## Films with (11-20) faces: surface energy, work function and mean nearest-neighbour distance

The following table presents calculated values of the surface energy, work function and mean nearest-neighbour distance for 12 films with (11-20) faces. The calculations were performed in Quantum ESPRESSO with PBE.

| crystal | crystal structure | film | surface energy (J/m²) | work function (eV) | mean nearest-neighbour distance (Å) |
|---|---|---|---|---|---|
| CoRh(11-20) | R-3m | 7.9 Å | 2.20 | 4.4 | 2.4843 |
| Al(11-20) | hcp | 5.7 Å | 0.90 | 4.1 | 2.7183 |
| HfTaO4(11-20) | R-3m | 3.5 Å | 0.70 | 2.8 | 1.9782 |
| Al3Ir(11-20) | P6_3/mmc | 6.4 Å | 1.28 | 4.5 | 2.5031 |
| TaMoCN(11-20) | P3m1 | 8.8 Å | 2.49 | 3.9 | 2.1093 |
| TiVC2(11-20) | R-3m | 9.0 Å | 3.27 | 4.0 | 2.0205 |
| Ti2O(11-20) | CdI2 type | 6.0 Å | 2.14 | 3.2 | 2.0258 |
| Ru(11-20) | hcp | 6.8 Å | 3.38 | 4.5 | 2.5835 |
| ScV2BrN2(11-20) | P-6m2 | 7.8 Å | 0.58 | 3.5 | 2.0651 |
| NbP(11-20) | WC type | 6.7 Å | 2.30 | 4.1 | 2.4816 |
| VCoP2(11-20) | P6_3/mmc | 4.9 Å | 1.81 | 4.9 | 2.2262 |
| Co2Pd(11-20) | CdI2 type | 3.9 Å | 1.91 | 4.5 | 2.4061 |

The work function does not appear to follow the surface energy in any consistent way across this set of crystals. Among these crystals, the surface energy is highest for Ru(11-20) (3.38 J/m²) and lowest for ScV2BrN2(11-20) (0.58 J/m²).